**Volume per atom and Fermi velocity, crystals that contain indium**

Listed here are 9 crystals that contain indium and their volume per atom and Fermi velocity, each value calculated by Quantum ESPRESSO 7.5 with LDA.

| crystal | structure | volume per atom (Å³) | mean Fermi velocity (×10⁵ m/s) |
|---|---|---|---|
| LiIn | CsCl type | 17.612 | 12.617 |
| LiIn2Pt | Heusler | 16.678 | 10.953 |
| InCuPb2 | P4/mmm | 23.049 | 10.033 |
| InNi | CsCl type | 14.378 | 7.572 |
| ScInAu2 | Heusler | 18.048 | 7.312 |
| YInPd2 | Heusler | 18.128 | 6.685 |
| InCoCuAu | F-43m | 13.962 | 4.520 |
| ScInGeS | P3m1 | 23.276 | 2.949 |
| InCoCuPd | F-43m | 13.405 | 2.571 |

ScInGeS has the largest volume per atom at 23.276 Å³. InCoCuPd has the smallest volume per atom at 13.405 Å³. In this set, volume per atom does not follow Fermi velocity in any clear way. Whether each crystal can be made is not shown by calculations of this kind, and some are known only on paper.